**Substitution energy and maximum atomic spin moment of copper-doped crystals**

Below are substitution energy and maximum atomic spin moment of 9 copper-doped crystals. None of the values is measured. They were computed in Quantum ESPRESSO 7.5 with PBE.

| crystal | crystal structure | defect | substitution energy (eV) | max. spin moment of an atom (μB) |
|---|---|---|---|---|
| Zn5CdO6 | Pmm2 | Cu-doped, cell of 24 atoms | 2.4 | 0.582 |
| ZrHfO4 | P2_1 | Cu-doped, cell of 24 atoms | 11.4 | 0.365 |
| MgZnO2 | P3m1 | Cu-doped, cell of 36 atoms | 2.6 | 0.582 |
| SrCo2As2 | I4/mmm | Cu-doped, cell of 25 atoms | 0.5 | 0.643 |
| Fe | I4/mmm | Cu-doped, cell of 32 atoms | 0.7 | 1.838 |
| BaFeF4 | Cmc2_1 | Cu-doped, cell of 24 atoms | 0.2 | 3.488 |
| MnZn | CsCl type | Cu-doped, cell of 32 atoms | 0.1 | 3.341 |
| Mg2Mn2N | Cmmm | Cu-doped, cell of 30 atoms | -1.2 | 3.140 |
| Mn2ZnSe4 | I4_1/amd | Cu-doped, cell of 28 atoms | 0.5 | 3.678 |

At the top of the substitution energy range is Cu-doped ZrHfO4, with 11.4 eV. At the bottom is Cu-doped Mg2Mn2N, with -1.2 eV. The trend is negative. A larger maximum atomic spin moment usually comes with a lower substitution energy. Not every pair fits. For Cu-doped Mn2ZnSe4, the maximum atomic spin moment is 3.678 μB, larger than the 3.140 μB of Cu-doped Mg2Mn2N. Its substitution energy of 0.5 eV is higher than the -1.2 eV of Cu-doped Mg2Mn2N.